# Crystals of space group P-3m1 that contain tin: lattice parameter c and Fermi velocity

I ran PBE calculations in VASP 6.6.1 for 9 crystals of space group P-3m1 that contain tin. The table gives their lattice parameter c and Fermi velocity.

```
crystal   c (Å)  mean Fermi velocity (×10⁵ m/s)
AuRhSn2  5.5582                             7.8
CuPtSn2  5.3015                             8.8
NiAuSn2  5.3688                             7.1
NiAgSn2  5.4860                             7.5
AuPtSn2  5.5675                             7.3
LiCuSn2  5.5062                             9.2
LiAgSn2  5.4558                             9.3
NiCuSn2  5.1326                             8.4
CuPdSn2  5.3831                             9.9
```

The Fermi velocity of CuPdSn2 is the highest here, 9.9 ×10⁵ m/s. The Fermi velocity of NiAuSn2 is the lowest, 7.1 ×10⁵ m/s. There is no clear link between lattice parameter c and Fermi velocity among these crystals. Averaged over the 3 crystals that contain gold, the Fermi velocity is 7.4 ×10⁵ m/s. For the rest it is 8.8 ×10⁵ m/s.